The table lists the distance to the site's neighbours and change in volume per atom of 17 point defects in crystals that contain sulfur, calculated with PBE in VASP.

| crystal | crystal structure | defect | mean distance to neighbours (Å) | change in volume (%) |
|---|---|---|---|---|
| Ta2Ag2Te3S3 | Amm2 | Pb-doped, cell of 30 atoms | 2.82 | 2.9 |
| Pd2Te2SeS | Pm | Cl-doped, cell of 24 atoms | 2.70 | 0.8 |
| Pb6Se5S | C2/m | 20% P | 2.94 | -3.2 |
| CuS | P6_3/mmc | 16.7% As | 2.36 | 1.6 |
| Zn5HgTeS5 | P3m1 | Li-doped, cell of 36 atoms | 2.43 | -0.5 |
| SnPb6S7 | R-3m | 14.3% P | 2.91 | -1.4 |
| S | P3_221 | P-doped, cell of 27 atoms | 2.12 | 2.6 |
| Cd5Te4S | R3m | In-doped, cell of 30 atoms | 2.93 | 1.2 |
| Zn3HgSe2S2 | Cm | 8.33% Al | 2.36 | 1.1 |
| CsLiSO4 | P6_3 | Rb-doped, cell of 28 atoms | 3.16 | -1.7 |
| Pb2SeS | Pmmn | N-doped, cell of 32 atoms | 2.85 | -2.2 |
| Cd4TeS3 | Amm2 | 16.7% I | 3.06 | 7.2 |
| Zn2HgSeS2 | P3m1 | 25% Al | 2.44 | -0.8 |
| PdPtS2 | Pmmm | 16.7% P | 2.31 | 0.0 |
| Sn2SeS | R-3m | Br-doped, cell of 28 atoms | 3.20 | 3.5 |
| CuAsS | Pnma | Ag-doped, cell of 24 atoms | 2.53 | 2.4 |
| Co3S4 | Fd-3m | 16.7% Mn | 2.33 | 2.4 |

Cd4TeS3 with 16.7% I has the largest change in volume per atom in the table, 7.2 %, and Pb6Se5S with 20% P the smallest, -3.2 %. The distance to the site's neighbours does not follow the change in volume per atom in any clear way here. Mean change in volume per atom: -2.3 % for the 3 crystals that contain lead, 1.6 % for the rest.